The density, density of states near the Fermi level, mean nearest-neighbour distance and lattice parameter b in the following table were computed in CP2K 2026.2 with PBE, for 8 crystals of space group Pmma. Keep in mind that volumes from PBE are usually slightly larger than measured, so the densities here are likely a bit too low.

```
crystal	density (g/cm³)	DOS within 0.2 eV of the Fermi level (states/eV per atom)	mean nearest-neighbour distance (Å)	b (Å)
NbHg	12.489	0.89	2.93	3.021
WGe	13.740	0.89	2.70	3.153
PtW	20.350	0.65	2.76	2.758
HfPtSi2	10.898	0.50	2.57	3.645
ZrTiGe2	6.526	0.49	2.72	3.869
TaNbC2	11.032	0.38	2.24	3.107
NbWCN	11.942	0.24	2.16	2.967
Si2GeSn	4.146	0.10	2.49	4.118
```

There is a general tendency for the mean nearest-neighbour distance and the density of states near the Fermi level to rise together, though not in every case. Compare PtW and WGe: the mean nearest-neighbour distance is larger for PtW (2.76 Å, against 2.70 Å), but the density of states near the Fermi level is lower (0.65 states/eV per atom, against 0.89 states/eV per atom).